For 13 crystals of space group P6_3/mmc, the table gives the density, mean nearest-neighbour distance and formation energy as calculated with PBE. The calculations were run in VASP 6.6.1. PBE usually gives volumes slightly larger than measured, and so densities slightly too low.

```
crystal   density (g/cm³)  mean nearest-neighbour distance (Å)  formation energy (eV/atom)
LiIn2Cu3             6.26                                 2.54                        0.07
Co3Ir               13.01                                 2.52                        0.01
SrCuN                5.84                                 2.40                       -0.06
Na2MgPb              3.92                                 3.17                       -0.15
GdZnPb               9.61                                 2.99                       -0.35
MoN                  9.03                                 2.17                       -0.42
GdAlHg               9.15                                 2.90                       -0.46
NiMoP2               6.63                                 2.35                       -0.60
Zr3Al3C5             5.10                                 2.15                       -0.62
Ba3BiAs              5.22                                 3.31                       -0.83
SrCuP                4.78                                 2.66                       -0.84
CsCuBr3              4.47                                 2.86                       -0.98
AlInO3               5.60                                 1.96                       -2.27
```

The values in the table do not show any clear tendency linking the mean nearest-neighbour distance with the density.